The density and volume per atom below were calculated for 6 crystals that contain sulfur with PBE+D3(BJ), using GPAW 26.7.0. The column of mean atomic mass follows directly from each formula.

| crystal | structure | density (g/cm³) | volume per atom (Å³) | mean atomic mass (u) |
|---|---|---|---|---|
| SnS2 | P4_2/nmc | 4.0 | 25.3 | 60.9 |
| Ge4SeS7 | P3m1 | 4.2 | 19.7 | 49.5 |
| ZrGeSeS3 | P3m1 | 4.4 | 21.2 | 56.5 |
| In6Te2Se3S | Cm | 5.5 | 30.7 | 101.1 |
| WMoSe2S2 | P-6m2 | 7.5 | 18.5 | 83.6 |
| Hg2SeS | R3m | 7.7 | 27.8 | 128.1 |

Density ranges from 4.0 g/cm³ for SnS2 to 7.7 g/cm³ for Hg2SeS. A higher mean atomic mass tends to go with a higher density. SnS2 and Ge4SeS7 break the pattern. The mean atomic mass of SnS2 is higher (60.9 u against 49.5 u), but its density is lower (4.0 g/cm³ against 4.2 g/cm³). Although its atoms are heavier, SnS2 is less dense than Ge4SeS7. They take up more room, 25.3 Å³ per atom compared with 19.7 Å³, and since density is mean atomic mass over volume per atom, this decides it.